### A table of crystals of three elements with volume per atom and electronic permittivity

Here are 8 crystals of three elements. We calculated their volume per atom and electronic permittivity with PBEsol, using VASP. The mean atomic mass isn't a calculated result. It follows straight from the formula.

| crystal | structure | mean atomic mass (u) | volume per atom (Å³) | electronic relative permittivity |
|---|---|---|---|---|
| Cs2NaBr3 | P-3m1 | 88 | 38.889 | 2.802 |
| RbAg3Br4 | Pm-3m | 91 | 26.538 | 5.331 |
| Cs3Sb2Br9 | P-3m1 | 97 | 36.728 | 4.613 |
| Na8SO3 | Pm-3m | 22 | 16.256 | 3.454 |
| TiZnO3 | R3c | 32 | 10.221 | 6.190 |
| NaLi3H4 | Pm-3m | 6 | 9.584 | 4.005 |
| SiGe6O8 | F-43m | 39 | 15.835 | 4.688 |
| Si3CO8 | C2/m | 19 | 7.637 | 4.247 |

Put the volume per atom next to the mean atomic mass. Mostly, when one goes up, so does the other. The trend isn't perfect. Compare Cs2NaBr3 with RbAg3Br4. Volume per atom: 38.889 Å³ and 26.538 Å³. Mean atomic mass: 88 u and 91 u. So Cs2NaBr3 has the larger volume per atom, but its mean atomic mass is lower. Which crystal has the largest volume per atom? That's Cs2NaBr3, at 38.889 Å³. The smallest belongs to Si3CO8, at 7.637 Å³. Mean volume per atom: 34.052 Å³ for the 3 crystals that contain bromine, 11.907 Å³ for the others.